Listed below are 12 crystals of space group P-1 that contain nitrogen together with their lattice parameter b and lattice parameter a. These quantities were computed with PBE, and the calculations were run in VASP 6.6.1.

```
crystal         b (Å)  a (Å)
Sc2AlGaN4      6.1709  5.341
Sc8AlInN10     6.3787  5.499
ScInN2         6.5181  5.670
Sc8AlGaN10     6.3065  5.449
YSc8InN10      6.4669  5.614
HfNF           5.6121  5.574
Sc8GaInN10     6.4038  5.518
Sc8Al2GaInN12  6.3252  6.325
ScAl2Ga2N5     6.0043  5.205
LaYN2          7.2269  6.253
YScN2          6.6781  5.781
Rb3Ag2AuC6N6   8.0053  7.994
```

Among the crystals in the table, Rb3Ag2AuC6N6 has the largest lattice parameter a, at 7.994 Å, and ScAl2Ga2N5 has the smallest lattice parameter a, at 5.205 Å. The table shows a tendency for the lattice parameter a to increase along with the lattice parameter b, such that crystals with a larger lattice parameter b mostly have a larger lattice parameter a.

A counterexample is provided by ScInN2 and Sc8Al2GaInN12. With a lattice parameter b of 6.5181 Å, ScInN2 exceeds the 6.3252 Å of Sc8Al2GaInN12 in this respect, yet its lattice parameter a is smaller: 5.670 Å, as opposed to 6.325 Å for Sc8Al2GaInN12. The 9 crystals that contain scandium have a mean lattice parameter a of 5.600 Å, while the remaining crystals have a mean of 6.607 Å.